Below are the surface energy and mean nearest-neighbour distance of 10 films with (10-10) faces. Each value was computed with PET-OMat-S in UPET 0.3.1.

| crystal | crystal structure | film | surface energy (J/m²) | mean nearest-neighbour distance (Å) |
|---|---|---|---|---|
| RbC8(10-10) | P6/mmm | 12.9 Å | 2.4 | 1.62 |
| HfTiC2(10-10) | R-3m | 3.7 Å | 2.7 | 2.09 |
| Nb2C(10-10) | CdI2 type | 8.1 Å | 2.7 | 2.16 |
| NbMn(10-10) | R-3m | 6.0 Å | 1.8 | 2.42 |
| CoAg(10-10) | R-3m | 5.5 Å | 1.1 | 2.48 |
| CdS(10-10) | wurtzite | 7.3 Å | 0.3 | 2.49 |
| CoTe(10-10) | NiAs type | 13.3 Å | 0.5 | 2.56 |
| IrRu(10-10) | P-3m1 | 4.7 Å | 2.6 | 2.61 |
| CdPbSeS(10-10) | P6_3mc | 3.6 Å | 0.2 | 2.63 |
| MgTe(10-10) | wurtzite | 4.0 Å | 0.2 | 2.74 |

The mean nearest-neighbour distance is largest for MgTe(10-10) (2.74 Å) and smallest for RbC8(10-10) (1.62 Å). Sorted by surface energy, the crystals fall roughly into the reverse order by mean nearest-neighbour distance. A higher surface energy usually comes with a smaller mean nearest-neighbour distance. Compare IrRu(10-10) (surface energy 2.6 J/m², mean nearest-neighbour distance 2.61 Å) with CoAg(10-10) (surface energy 1.1 J/m², mean nearest-neighbour distance 2.48 Å). The surface energy is higher for IrRu(10-10), but the mean nearest-neighbour distance is larger, contrary to the tendency.